## Values of Fermi velocity and volume per atom in crystals of two elements

Here are 9 crystals of two elements with their Fermi velocity and volume per atom. The values were calculated with r2SCAN+SOC, using the unnamed plane-wave code.

| crystal | mean Fermi velocity (×10⁵ m/s) | volume per atom (Å³) |
|---|---|---|
| ThBi (CsCl type) | 3.353 | 30.451 |
| ThPb (I4_1/amd) | 3.614 | 30.703 |
| ThPb (P4/mmm) | 3.833 | 29.960 |
| V2Mo (I4/mmm) | 3.993 | 13.945 |
| NiTe2 (CdI2 type) | 5.239 | 23.461 |
| Nb2Mo (I4/mmm) | 5.425 | 17.119 |
| TiW3 (Fm-3m) | 5.571 | 15.775 |
| W3Mo (Fm-3m) | 5.894 | 15.847 |
| VW3 (Fm-3m) | 7.033 | 15.220 |

Of the crystals in the table, ThPb (I4_1/amd) has the largest volume per atom (30.703 Å³) and V2Mo the smallest volume per atom (13.945 Å³). As a rough guide, the crystals whose volume per atom is larger are mostly the ones whose Fermi velocity is lower. Compare W3Mo with V2Mo: the volume per atom is 15.847 Å³ for W3Mo and 13.945 Å³ for V2Mo, so W3Mo has the larger volume per atom. Even so, its Fermi velocity of 5.894 ×10⁵ m/s is higher than the 3.993 ×10⁵ m/s of V2Mo. Among the 3 crystals that contain thorium, the volume per atom averages 30.371 Å³, while the other crystals average 16.895 Å³.